## Formation energy and net spin moment per atom computed for crystals of three elements

For 13 crystals of three elements, formation energy and net spin moment per atom were calculated with PBE+U using VASP. The results are given below.

| crystal | formation energy (eV/atom) | net moment per atom (μB) |
|---|---|---|
| EuNi4C (P6/mmm) | -0.064 | 1.13 |
| EuAu4Sb12 (Im-3) | -0.114 | 0.41 |
| Eu2Ni3Ge2 (Pmma) | -0.458 | 2.06 |
| GdGa2Pd9 (I4_1/amd) | -0.540 | 0.60 |
| EuPt5Sn (R-3) | -0.562 | 0.98 |
| LiGd2Si3 (P6/mmm) | -0.602 | 2.44 |
| Cs2Co3O4 (C2/c) | -1.313 | 0.00 |
| V2Cd4O7 (Cmce) | -1.665 | 0.00 |
| Cs3Cr5O9 (P31m) | -1.743 | 0.88 |
| MnFe2O4 (spinel) | -1.843 | 0.71 |
| LiMn2O4 (Imma) | -2.078 | 1.00 |
| Fe3PF12 (I4/mmm) | -2.666 | 0.19 |
| NaMn5F12 (Cmmm) | -2.939 | 1.33 |

Sorting the entries by net spin moment per atom does not produce any recognizable order in formation energy.